Computed densities of states near the Fermi level of crystals of space group P2_1/m

WC calculations with FLEUR MaX-R8.1 were performed for 7 crystals of space group P2_1/m, and the resulting densities of states near the Fermi level are given in the table. Prior to these calculations, all structures were relaxed with PBE. Mean atomic masses were obtained from the formulae rather than from the calculations.

```json
[
  {"crystal": "HfTiSi2", "mean atomic mass (u)": 70.63, "DOS within 0.2 eV of the Fermi level (states/eV per atom)": 0.28},
  {"crystal": "Cu2AgSn", "mean atomic mass (u)": 88.42, "DOS within 0.2 eV of the Fermi level (states/eV per atom)": 0.28},
  {"crystal": "Ni2SiGe", "mean atomic mass (u)": 54.53, "DOS within 0.2 eV of the Fermi level (states/eV per atom)": 0.32},
  {"crystal": "TiPdSi2", "mean atomic mass (u)": 52.61, "DOS within 0.2 eV of the Fermi level (states/eV per atom)": 0.36},
  {"crystal": "TaNbSe3", "mean atomic mass (u)": 102.15, "DOS within 0.2 eV of the Fermi level (states/eV per atom)": 0.45},
  {"crystal": "MnGa2Mo", "mean atomic mass (u)": 72.58, "DOS within 0.2 eV of the Fermi level (states/eV per atom)": 0.60},
  {"crystal": "Ni3Te2", "mean atomic mass (u)": 86.26, "DOS within 0.2 eV of the Fermi level (states/eV per atom)": 0.89}
]
```

For the crystals considered here, mean atomic mass and density of states near the Fermi level vary largely independently of each other.